The following table contains calculated mean nearest-neighbour distance and density for 10 crystals of three elements. The calculations used PET-OMat-S+D3(BJ) as implemented in UPET. Values of the mean atomic mass were not calculated but follow from the composition stated in the formula.

```
crystal	structure	mean atomic mass (u)	mean nearest-neighbour distance (Å)	density (g/cm³)
NaScTe2	I4/mcm	80.8	2.967	4.62
BiSbI6	R3	136.5	3.039	5.50
HgZnTe2	R3m	130.3	2.708	6.85
Re2MoSe4	P1	112.0	2.526	9.03
MgZnF4	I4_1/amd	27.6	2.161	4.38
Sc4InN5	C2/m	36.5	2.218	5.26
Cs2TiCl6	Fm-3m	58.5	2.644	3.23
NaNbS3	R3m	42.4	2.449	3.09
CsCaBr3	cubic perovskite	82.5	3.079	3.72
H4C8N	P-1	8.8	1.177	1.45
```

The mean nearest-neighbour distance ranges from 1.177 Å for H4C8N to 3.079 Å for CsCaBr3. In general, the mean nearest-neighbour distance is larger where the mean atomic mass is higher. HgZnTe2 departs from this tendency: its mean atomic mass is higher than that of CsCaBr3 (130.3 u against 82.5 u), yet its mean nearest-neighbour distance is smaller (2.708 Å against 3.079 Å). Re2MoSe4 and NaScTe2 also run counter to the tendency. Although Re2MoSe4 has the higher mean atomic mass, at 112.0 u compared with 80.8 u, its mean nearest-neighbour distance of 2.526 Å is smaller than the 2.967 Å of NaScTe2.